This table collects calculated volume per atom, band gap and electronic permittivity for 7 crystals of three elements. The calculations used PBEsol+D3(BJ)-ATM and were carried out in the unnamed code.

```
crystal,structure,volume per atom (Å³),band gap (eV),electronic relative permittivity
LiHO,P4/nmm,8.2,4.27,2.42
GaAl3N4,P-43m,10.5,3.33,4.89
GaAlN2,P-4m2,10.8,2.88,5.18
Ga3AlN4,P-43m,11.0,2.39,5.51
ZrTiO4,I-4m2,12.6,2.26,5.57
GeSiC2,P-6m2,13.9,1.21,9.93
Al3AsP2,P3m1,20.8,1.18,8.63
```

There is a positive tendency: where the electronic permittivity is higher, the volume per atom is usually larger. GeSiC2 is an exception to this: its electronic permittivity is higher than that of Al3AsP2 (9.93 against 8.63), yet its volume per atom is smaller (13.9 Å³ against 20.8 Å³). Of the crystals in the table, GeSiC2 has the highest electronic permittivity, at 9.93, and LiHO has the lowest electronic permittivity, at 2.42.